## Calculated bulk modulus, band gap, effective electron mass and Young's modulus of crystals that contain niobium

Using the unnamed code, PBEsol calculations were carried out for 8 crystals that contain niobium. The table holds their calculated bulk modulus, band gap, effective electron mass and Young's modulus. As is usual for PBEsol, the calculated band gaps were likely smaller than measured ones. The calculations gave no information on whether each crystal can actually be made. Some of them exist only on paper.

```
crystal          structure  bulk modulus (GPa)  band gap (eV)  electron mass (mₑ)  Young's modulus (GPa)
RbKNb2O6            P4/mmm               189.0           1.49                 0.4                    299
Rb2KTa2NbO9           P3m1               139.9           2.19                 0.5                    112
TaNb3Ga4O16          I-42m               180.9           1.83                 0.5                    136
Ta3NbGa4O16          I-42m               183.1           2.12                 0.6                    145
Nb2O5                 Pmmn               163.2           2.19                 0.6                    147
Ba2Sr3Ta2Nb2O15       P3m1               129.9           3.14                 0.8                     98
TaNbIn2O8               P2               177.2           3.38                 1.1                    180
NbAsO4                 P-1                42.8           2.30                 1.5                     89
```

Where the band gap was larger, the effective electron mass was usually larger too. An exception appeared between Rb2KTa2NbO9 and Ta3NbGa4O16. The band gap was 2.19 eV for Rb2KTa2NbO9 and 2.12 eV for Ta3NbGa4O16, but the effective electron mass was 0.5 mₑ and 0.6 mₑ, so the effective electron mass of Rb2KTa2NbO9 was smaller. Across the table, the effective electron mass ranged from 0.4 mₑ for RbKNb2O6 to 1.5 mₑ for NbAsO4.